## Effective electron mass and effective hole mass of crystals of space group P3m1 from calculation

Calculations with PBE in GPAW supply the effective electron mass and effective hole mass of 14 crystals of space group P3m1, and the table collects the results. It should be kept in mind that the geometries come from a prior relaxation with PBEsol. The column for mean atomic mass stands apart from the rest, because it is determined by the formula rather than obtained from the calculations.

```
crystal	electron mass (mₑ)	mean atomic mass (u)	hole mass (mₑ)
ScAlN2	1.080	25.0	3.05
Ba3Te2Se	0.527	124.4	0.88
ScInB2N4	0.391	29.7	0.83
TiSi3C4	0.446	22.5	0.62
Si5SnC6	0.411	27.6	0.58
SiC	0.353	20.0	0.57
Mg4Te3Se	0.210	69.9	0.52
SiSnC2	0.327	42.7	0.46
MgZnPbS3	0.284	65.5	0.40
Zn2SeS	0.142	60.4	0.38
Al2SbAs	0.126	62.7	0.25
AlGaInP3	0.135	50.7	0.25
Ga2InN3	0.082	49.4	0.24
ZrSi3C4	0.243	27.9	0.22
```

ScAlN2 stands out with an effective hole mass of 3.05 mₑ, the largest in the table, while the effective hole mass of ZrSi3C4, at 0.22 mₑ, is the smallest. On the whole, the effective electron mass and the effective hole mass rise together: where the effective electron mass is larger, the effective hole mass is mostly larger too, with some exceptions. ZrSi3C4 and Al2SbAs run against this tendency. ZrSi3C4 has the larger effective electron mass (0.243 mₑ against 0.126 mₑ), while its effective hole mass of 0.22 mₑ is smaller than the 0.25 mₑ of Al2SbAs. The same reversal appears when MgZnPbS3 is compared with Mg4Te3Se. The effective electron mass of MgZnPbS3, 0.284 mₑ, is larger than that of Mg4Te3Se, 0.210 mₑ, whereas the effective hole mass of MgZnPbS3 is smaller, at 0.40 mₑ against 0.52 mₑ. Grouping the table in two, the 3 crystals that contain nitrogen reach a mean effective hole mass of 1.37 mₑ, and the other crystals one of 0.47 mₑ.